Table of films with (110) faces: net spin moment per atom, density of states near the Fermi level and work function

Below, the net spin moment per atom, density of states near the Fermi level and work function of 6 films with (110) faces are shown. These values were obtained from r2SCAN+rVV10 calculations in VASP. Before these calculations, the structures had been relaxed with PBE.

\begin{tabular}{lrrrrr}
\hline
crystal & crystal structure & film & net moment per atom (μB) & DOS within 0.2 eV of the Fermi level (states/eV per atom) & work function (eV) \\
\hline
Fe3Co(110) & Fm-3m & 4.0 Å & 2.603 & 0.77 & 4.7 \\
HfCoSi(110) & half-Heusler & 8.2 Å & 0.000 & 0.68 & 3.8 \\
MnFeNi4Si2(110) & – & 8 Å, Fe at the surface & 1.066 & 0.64 & 4.8 \\
MnNi2Si(110) & – & 8 Å, Mn at the surface & 1.159 & 0.59 & 4.7 \\
Mn3Pt5Re2Sb5(110) & – & 11 Å, Re at the surface & 1.126 & 0.49 & 4.9 \\
MnPtSb(110) & half-Heusler & 8.8 Å & 1.383 & 0.42 & 4.7 \\
\hline
\end{tabular}

At the top of the range in net spin moment per atom stands Fe3Co(110), with 2.603 μB. At the bottom stands HfCoSi(110), with 0.000 μB. In this table, no clear relation is seen between density of states near the Fermi level and net spin moment per atom.